## Calculated electron affinity, mean nearest-neighbour distance and surface energy of films with (11-20) faces

The data cover 11 films with (11-20) faces. Their electron affinity, mean nearest-neighbour distance and surface energy were computed in SIESTA at the PBE level.

\begin{tabular}{lrrrrr}
\hline
crystal & crystal structure & film & electron affinity (eV) & mean nearest-neighbour distance (Å) & surface energy (J/m²) \\
\hline
CuAuI2(11-20) & P3m1 & 4.4 Å & 2.92 & 2.625 & 0.08 \\
ZnO(11-20) & wurtzite & 6.6 Å & 4.28 & 1.932 & 1.12 \\
AlGaSbP(11-20) & P3m1 & 8.3 Å & 3.67 & 2.451 & 0.42 \\
SnGeSiC(11-20) & R3m & 7.5 Å & 4.20 & 2.085 & 1.09 \\
CsNaCl2(11-20) & R-3m & 6.7 Å & 0.79 & 2.945 & 0.23 \\
CdZnS2(11-20) & R3m & 9.9 Å & 3.86 & 2.393 & 0.42 \\
ZnSiP2(11-20) & R3m & 7.6 Å & 4.56 & 2.255 & 0.59 \\
CaMg2Bi2(11-20) & P-3m1 & 7.1 Å & 3.56 & 2.999 & 0.60 \\
NaBiTe2(11-20) & R-3m & 4.5 Å & 3.14 & 2.967 & 0.25 \\
Mg3Bi2(11-20) & P-3m1 & 9.3 Å & 3.79 & 2.963 & 0.46 \\
MgZnHgS3(11-20) & P3m1 & 6.0 Å & 3.60 & 2.404 & 0.46 \\
\hline
\end{tabular}

The electron affinity mostly falls as the mean nearest-neighbour distance rises. Crystals with a larger mean nearest-neighbour distance usually show a smaller electron affinity. CaMg2Bi2(11-20) and CsNaCl2(11-20) go against this tendency. CaMg2Bi2(11-20) has the larger mean nearest-neighbour distance of the two (2.999 Å against 2.945 Å). Yet its electron affinity is larger (3.56 eV against 0.79 eV). Likewise, Mg3Bi2(11-20) runs against the tendency when compared with CuAuI2(11-20). Its mean nearest-neighbour distance of 2.963 Å is larger than the 2.625 Å of CuAuI2(11-20). Its electron affinity of 3.79 eV is larger than the 2.92 eV of CuAuI2(11-20).